Calculated defect formation energy, outward shift of the neighbours and maximum shift of a host atom for oxygen vacancies

Listed are 8 oxygen vacancies with their defect formation energy, outward shift of the neighbours and maximum shift of a host atom, as calculated with PBE in the unnamed plane-wave code.

| crystal | crystal structure | defect | defect formation energy (eV) | mean outward shift of neighbours (Å) | max. shift of a host atom (Å) |
|---|---|---|---|---|---|
| Mn5O8 | C2/m | O vacancy (site 2 of 3), cell of 25 atoms | 0.864 | 0.058 | 0.2 |
| Li4Nb3Mn3Te2O16 | Cm | O vacancy (site 2 of 12), cell of 27 atoms | 3.379 | 0.086 | 0.4 |
| Al5HO8 | P6_3mc | O vacancy (site 4 of 4), cell of 27 atoms | 6.652 | -0.060 | 0.2 |
| Ba2SrTi3O9 | Pmm2 | O vacancy (site 5 of 6), cell of 29 atoms | 5.427 | 0.108 | 0.1 |
| InCu7O4 | C2/m | O vacancy (3-fold site), cell of 23 atoms | 2.281 | -0.250 | 0.6 |
| CuO | P4_2/mmc | O vacancy, cell of 31 atoms | 1.880 | -0.134 | 0.1 |
| V2ZnO6 | C2 | O vacancy (site 2 of 3), cell of 35 atoms | 3.857 | 0.375 | 1.0 |
| SiO2 | Imma | O vacancy (site 2 of 3), cell of 35 atoms | 5.339 | -0.301 | 0.3 |

In this set, the outward shift of the neighbours does not follow the maximum shift of a host atom in any clear way.

The defects carry no charge, and atoms added or removed are taken from or given to the pure elements.